Here we turn to 15 crystals of space group C2. Their band gap, formation energy and mean nearest-neighbour distance, as calculated with revPBE in SIESTA, are listed in the table that follows. Unlike the other columns, the mean atomic mass is not calculated but simply read off from the formula.

| crystal | band gap (eV) | formation energy (eV/atom) | mean atomic mass (u) | mean nearest-neighbour distance (Å) |
|---|---|---|---|---|
| Al8Ag2PtRu | 0.00 | -0.20 | 60.6 | 2.6496 |
| Al8Cu2PtRu | 0.00 | -0.35 | 53.3 | 2.5719 |
| VCoNi3Mo | 0.00 | -0.11 | 63.7 | 2.5483 |
| Al8Ni2PtRu | 0.00 | -0.49 | 52.4 | 2.5478 |
| VCo2Ni2Mo | 0.00 | -0.06 | 63.7 | 2.5385 |
| Si3SnS8 | 2.14 | -0.52 | 38.3 | 2.1970 |
| Zr2HfO6 | 4.78 | -3.16 | 50.8 | 1.9664 |
| HfTi2O6 | 3.65 | -3.06 | 41.1 | 1.8412 |
| CdSi2PbO7 | 0.76 | -1.70 | 44.3 | 1.7643 |
| CdSi2SnO7 | 2.32 | -1.91 | 36.3 | 1.7479 |
| HfCdSi2O7 | 3.68 | -2.51 | 41.7 | 1.7435 |
| CdSi2GeO7 | 2.54 | -1.86 | 32.1 | 1.7295 |
| TiCdSi2O7 | 2.83 | -2.36 | 29.9 | 1.7293 |
| TiSiO4 | 3.63 | -2.78 | 23.3 | 1.7160 |
| Si2CO6 | 6.03 | -1.85 | 18.2 | 1.5064 |

Consider CdSi2GeO7 2.54 eV, CdSi2SnO7 2.32 eV, CdSi2PbO7 0.76 eV. Here one element moves down its group of the periodic table, and the band gap drops steadily from one member to the next. On the whole, crystals with a higher formation energy tend to have a smaller band gap, although the trend is not without exceptions. Si2CO6 is one case that doesn't fit. Its formation energy of -1.85 eV/atom is higher than the -2.78 eV/atom of TiSiO4. Its band gap of 6.03 eV is larger than the 3.63 eV of TiSiO4. Averaging over the 9 crystals that contain oxygen, we obtain a band gap of 3.36 eV, whereas the rest of the table gives 0.36 eV. The crystals CdSi2GeO7 and Si2CO6 have nearly the same formation energy, -1.86 eV/atom and -1.85 eV/atom, yet their band gap differs clearly, at 2.54 eV for CdSi2GeO7 and 6.03 eV for Si2CO6.